Calculations with r2SCAN0 in VASP 6.6.1 provide the maximum atomic spin moment and gap between filled and empty levels of 6 point defects in crystals that contain nitrogen, which are set out in the table below. The crystal structures used in these calculations had previously been relaxed with PBE.

```
crystal,crystal structure,defect,max. spin moment of an atom (μB),gap between filled and empty levels (eV)
Si3GeSn2N8,Pm,"Sn vacancy (site 2 of 2), cell of 27 atoms",0.627,2.88
AlIn3N4,P3m1,"N interstitial, cell of 33 atoms",0.506,0.00
Si5GeN8,Pm,"C-doped, cell of 28 atoms",0.406,3.37
Si3N4,I-43d,6.25% C,0.403,3.78
Sc5InN6,Cmmm,"Sc vacancy (site 3 of 3), cell of 23 atoms",0.212,0.00
ScAl2N3,P-3m1,"H interstitial, cell of 37 atoms",0.208,1.43
```

For the crystals considered here, knowing the maximum atomic spin moment says little about the gap between filled and empty levels, as no consistent relation between them can be seen. The mean maximum atomic spin moment is 0.479 μB among the 3 crystals that contain silicon and 0.309 μB among those that do not.